**Minimum direct gaps in a set of crystals of three elements**

Using LDA in ABINIT, the minimum direct gaps were calculated for 8 crystals of three elements, and these values make up the table below. Before these calculations, the structures of the crystals had been relaxed with a different method, r2SCAN. It should be said that the mean atomic mass does not come from the calculations but simply from the formula of each crystal.

```json
[
  {"crystal": "SiCO4 (P321)", "minimum direct gap (eV)": 5.86, "mean atomic mass (u)": 17.3},
  {"crystal": "RbZnF3 (cubic perovskite)", "minimum direct gap (eV)": 5.06, "mean atomic mass (u)": 41.6},
  {"crystal": "SrSnO3 (cubic perovskite)", "minimum direct gap (eV)": 2.01, "mean atomic mass (u)": 50.9},
  {"crystal": "K3LiO2 (Pn-3m)", "minimum direct gap (eV)": 1.55, "mean atomic mass (u)": 26.0},
  {"crystal": "CsAsBr4 (Cmmm)", "minimum direct gap (eV)": 1.54, "mean atomic mass (u)": 87.9},
  {"crystal": "TlPbI3 (cubic perovskite)", "minimum direct gap (eV)": 1.24, "mean atomic mass (u)": 158.5},
  {"crystal": "Zr3Sn3N8 (R3)", "minimum direct gap (eV)": 1.15, "mean atomic mass (u)": 53.0},
  {"crystal": "YIn4N5 (I4/m)", "minimum direct gap (eV)": 0.75, "mean atomic mass (u)": 61.8}
]
```

The two ends of the range of minimum direct gap are SiCO4, with the largest minimum direct gap of 5.86 eV, and YIn4N5, with the smallest minimum direct gap of 0.75 eV. There is a tendency in the table for a larger minimum direct gap to go together with a lower mean atomic mass, even if not every crystal fits it. Not all crystals fit this pattern, as the case of CsAsBr4 and Zr3Sn3N8 shows: the minimum direct gap of CsAsBr4 is larger (1.54 eV against 1.15 eV), while its mean atomic mass is higher (87.9 u against 53.0 u). Likewise, when TlPbI3 is compared with YIn4N5, the minimum direct gap is larger for TlPbI3 (1.24 eV rather than 0.75 eV), and yet its mean atomic mass is higher (158.5 u rather than 61.8 u).